**Calculated density of states near the Fermi level, density, mean nearest-neighbour distance and formation energy of crystals that contain arsenic**

Calculations with PBE in VASP were carried out for 19 crystals that contain arsenic, and the resulting density of states near the Fermi level, density, mean nearest-neighbour distance and formation energy are collected below. Volumes calculated with PBE are usually slightly larger than measured ones. The densities are therefore slightly too low.

```
crystal             DOS within 0.2 eV of the Fermi level (states/eV per atom)  density (g/cm³)  mean nearest-neighbour distance (Å)  formation energy (eV/atom)
Fe2As (P4/nmm)                                                           0.92              8.0                                 2.40                       -0.07
AlWAsC (P3m1)                                                            0.56              7.6                                 2.15                        0.32
MgIrAs2 (R3m)                                                            0.54              6.3                                 2.43                       -0.01
LaNiIrAs2 (P4/nmm)                                                       0.53              9.7                                 2.62                       -0.83
Mo5As4 (I4/m)                                                            0.47              8.4                                 2.54                       -0.28
Mn2CuAuAs2 (P-4m2)                                                       0.46              8.8                                 2.57                        0.02
LaNi2As2 (P4/nmm)                                                        0.44              7.8                                 2.57                       -0.87
CsHg4As3 (P4/mmm)                                                        0.37              8.2                                 2.95                        0.01
MgTl2As2 (R-3m)                                                          0.34              7.0                                 2.85                       -0.08
AlSb2As3 (I-4m2)                                                         0.34              4.7                                 2.64                        0.08
SrCrFeAsO6 (R3)                                                          0.33              4.8                                 1.90                       -1.79
GaSbAsN (P3m1)                                                           0.30              5.6                                 2.26                        0.29
CdSiAs2 (R3m)                                                            0.30              4.7                                 2.44                        0.04
Al2AsN (P-4m2)                                                           0.23              3.7                                 2.10                       -0.57
AlGaIn2As2N2 (P2)                                                        0.15              5.5                                 2.18                       -0.09
Ga2AsN (P3m1)                                                            0.13              5.5                                 2.12                       -0.05
Li4AsI (I4/mmm)                                                          0.10              2.8                                 2.83                       -0.58
Ga3AsN2 (I-4m2)                                                          0.10              5.7                                 2.10                       -0.16
Ga4AsN3 (Pmm2)                                                           0.09              5.8                                 2.05                       -0.22
```

A higher density of states near the Fermi level mostly goes with a higher density. One departure from this is found for AlSb2As3 compared with Ga4AsN3. The density of states near the Fermi level is higher for AlSb2As3 (0.34 states/eV per atom against 0.09 states/eV per atom), but the density is lower (4.7 g/cm³ against 5.8 g/cm³).